Computed values of volume per atom and net spin moment per atom for crystals of space group P6/mmm

The table below lists the volume per atom and net spin moment per atom of 11 crystals of space group P6/mmm, all of which I calculated with PBE+U in VASP.

| crystal | volume per atom (Å³) | net moment per atom (μB) |
|---|---|---|
| GdNi4B | 12.6 | 1.17 |
| Gd3Mn6Co5B4 | 12.6 | 0.39 |
| Gd3Ni13C2 | 12.9 | 1.06 |
| EuNi4B | 12.9 | 1.14 |
| EuGa2Co3 | 15.7 | 0.82 |
| Eu2YMg6Ni9 | 17.1 | 0.79 |
| EuMn2Ga2Co | 17.1 | 0.04 |
| GdGa9Ni2 | 17.6 | 0.63 |
| Na2LiGdGa8 | 21.0 | 0.00 |
| EuNb6Cd2Sn4 | 22.1 | 0.57 |
| Gd2Tl2Bi3Sb | 31.8 | 0.00 |

If I only take the 5 crystals that contain nickel, the mean net spin moment per atom is 0.96 μB. The other crystals give a mean of 0.30 μB. The net spin moment per atom and the volume per atom mostly move in opposite directions: when the net spin moment per atom is larger, the volume per atom is usually smaller. I noticed at least one case that does not fit. With 0.82 μB, the net spin moment per atom of EuGa2Co3 is larger than the 0.39 μB of Gd3Mn6Co5B4, but the volume per atom of EuGa2Co3 is larger, at 15.7 Å³ against 12.6 Å³. A further exception in my data is EuNb6Cd2Sn4 compared with EuMn2Ga2Co. Although the net spin moment per atom of EuNb6Cd2Sn4 is larger (0.57 μB, against 0.04 μB for EuMn2Ga2Co), its volume per atom is larger, at 22.1 Å³ compared with 17.1 Å³. These results do not show that each crystal can be made. Some of them exist only on paper.